# Results for crystals of space group Immm: mean nearest-neighbour distance, formation energy and density of states near the Fermi level

In this table you will find 18 crystals of space group Immm. I computed their mean nearest-neighbour distance, formation energy and density of states near the Fermi level with PBE, running SIESTA 5.4.2. I have included the mean atomic mass, but it was not calculated in the same sense as the other columns. It comes from the formula alone.

```
crystal    mean atomic mass (u)  mean nearest-neighbour distance (Å)  formation energy (eV/atom)  DOS within 0.2 eV of the Fermi level (states/eV per atom)
Pt2Ir                       194                                2.755                        0.09                                                        1.7
Pt2Os                       193                                2.726                        0.15                                                        1.4
Pt2Rh                       164                                2.756                       -0.01                                                        2.0
VPt2                        147                                2.702                       -0.56                                                        0.7
Hf2TaC3                      96                                2.279                       -0.94                                                        0.2
Hf2Nb3CN4                    70                                2.227                       -1.35                                                        0.4
CoPt2Si6                     69                                2.376                       -0.41                                                        0.2
CoIr2Si6                     68                                2.368                       -0.44                                                        0.4
Ba2CuO3                      64                                2.234                       -2.07                                                        0.1
VNi2                         56                                2.524                       -0.25                                                        0.9
Zr2Nb3CN4                    53                                2.230                       -1.34                                                        0.4
CoPd2Si6                     49                                2.378                       -0.25                                                        0.3
HfV4N5                       45                                2.056                       -1.30                                                        0.7
Nb3V2CN4                     45                                2.131                       -1.07                                                        0.5
Ti2Nb3CN4                    44                                2.171                       -1.36                                                        0.4
HfTi4N5                      44                                2.137                       -1.93                                                        0.4
CoNi2Si6                     38                                2.333                       -0.39                                                        0.2
Ca2Ni3O5                     34                                2.036                       -1.60                                                        0.4
```

At one end of the range in mean nearest-neighbour distance stands Pt2Rh with 2.756 Å, at the other Ca2Ni3O5 with 2.036 Å. On the whole, crystals with a larger mean nearest-neighbour distance also have a higher formation energy, though the rule is not strict. Compare Ba2CuO3 and HfV4N5. The mean nearest-neighbour distance is 2.234 Å for Ba2CuO3 and 2.056 Å for HfV4N5, the formation energy -2.07 eV/atom and -1.30 eV/atom. Here the crystal with the larger mean nearest-neighbour distance has the lower formation energy, contrary to the trend. Another exception I want to point out is VPt2 against CoNi2Si6: VPt2 has the larger mean nearest-neighbour distance (2.702 Å versus 2.333 Å), but its formation energy of -0.56 eV/atom is lower than the -0.39 eV/atom of CoNi2Si6. Going down the group in the series CoNi2Si6 2.333 Å, CoPd2Si6 2.378 Å, CoPt2Si6 2.376 Å, the mean nearest-neighbour distance does not move steadily in one direction.